# Films that contain molybdenum: computed work function and surface energy

For 18 films that contain molybdenum, the work function and surface energy were obtained from PBEsol calculations carried out in Quantum ESPRESSO, and the results are compiled below.

| crystal | crystal structure | film | work function (eV) | surface energy (J/m²) |
|---|---|---|---|---|
| K2MoCl6(111) | Fm-3m | 5.6 Å | 5.1 | 0.07 |
| MoP2(010) | Cmc2_1 | 5.6 Å | 5.0 | 1.58 |
| Ni2Mo(110) | Immm | 4.2 Å | 4.9 | 2.49 |
| WMo(010) | Cmmm | 8.9 Å | 4.8 | 3.37 |
| AlRu2Mo(110) | Heusler | 4.3 Å | 4.8 | 2.39 |
| NiMo2(101) | I4/mcm | 9.2 Å | 4.7 | 3.07 |
| TaW2Mo(001) | C2/c | 4.5 Å | 4.7 | 3.23 |
| TlMo3Te3(0001) | P6_3/m | 4.6 Å | 4.6 | 0.94 |
| W2MoSi6(100) | C2/m | 7.8 Å | 4.5 | 2.70 |
| TiMo2(010) | P2_1/m | 4.4 Å | 4.5 | 2.74 |
| W2MoSiGe5(001) | C2 | 13.5 Å | 4.4 | 1.40 |
| AlMoB(001) | Cmcm | 10.8 Å | 4.4 | 3.07 |
| VMoN2(11-20) | P-6m2 | 4.2 Å | 4.4 | 2.52 |
| MoGe(001) | P2_13 | 9.9 Å | 4.3 | 2.00 |
| Ti2Mo2CN(100) | I-4m2 | 8.4 Å | 4.0 | 2.18 |
| Ta3Mo3N4(110) | P4mm | 8.5 Å | 3.6 | 2.31 |
| Zr3MoC4(010) | C2/m | 4.9 Å | 3.6 | 3.23 |
| Li2VMoO4(010) | C2/m | 5.5 Å | 3.3 | 1.44 |

No clear relation between work function and surface energy is apparent in this set. The upper end of the work function range is occupied by K2MoCl6(111) (5.1 eV) and the lower end by Li2VMoO4(010) (3.3 eV). Averaged over the 3 crystals that contain nitrogen, the work function amounts to 4.0 eV. The average over the rest of the table is 4.5 eV.